Calculated band gap, ionisation energy and electron affinity for films with (11-20) faces

All values in the following table come from PBEsol+D3(BJ) calculations in GPAW 26.7.0 and give the band gap, ionisation energy and electron affinity of 9 films with (11-20) faces. The geometries were taken from an earlier relaxation with PBEsol.

| crystal | crystal structure | film | band gap (eV) | ionisation energy (eV) | electron affinity (eV) |
|---|---|---|---|---|---|
| Li2BrCl(11-20) | – | 8 Å, Cl at the surface | 5.30 | 7.24 | 1.9 |
| LiBr(11-20) | – | 8 Å, Br at the surface | 5.04 | 7.21 | 2.2 |
| AlGaSbP(11-20) | P3m1 | 4.1 Å | 1.56 | 5.49 | 3.9 |
| ZnSiN2(11-20) | P3m1 | 6.1 Å | 1.34 | 5.45 | 4.1 |
| Al2GaAsP2(11-20) | P3m1 | 7.8 Å | 1.17 | 5.41 | 4.2 |
| Ga2AsP(11-20) | P3m1 | 7.8 Å | 1.55 | 5.33 | 3.8 |
| In2PN(11-20) | P3m1 | 3.8 Å | 1.78 | 5.28 | 3.5 |
| Ga2AsN(11-20) | P3m1 | 7.1 Å | 0.63 | 4.94 | 4.3 |
| AlGaSbAs(11-20) | R3m | 8.4 Å | 0.79 | 4.93 | 4.1 |

Looking at the band gap, the values span from 0.63 eV for Ga2AsN(11-20) to 5.30 eV for Li2BrCl(11-20). As a rule of thumb for this table, a larger electron affinity goes along with a smaller band gap, though not in every case.

The tendency does not hold for AlGaSbP(11-20) and Ga2AsP(11-20). Although the electron affinity of AlGaSbP(11-20) is larger (3.9 eV against 3.8 eV), its band gap is larger than that of Ga2AsP(11-20) (1.56 eV against 1.55 eV). Taken as a group, the 5 crystals that contain gallium have a mean band gap of 1.14 eV, the others one of 3.37 eV.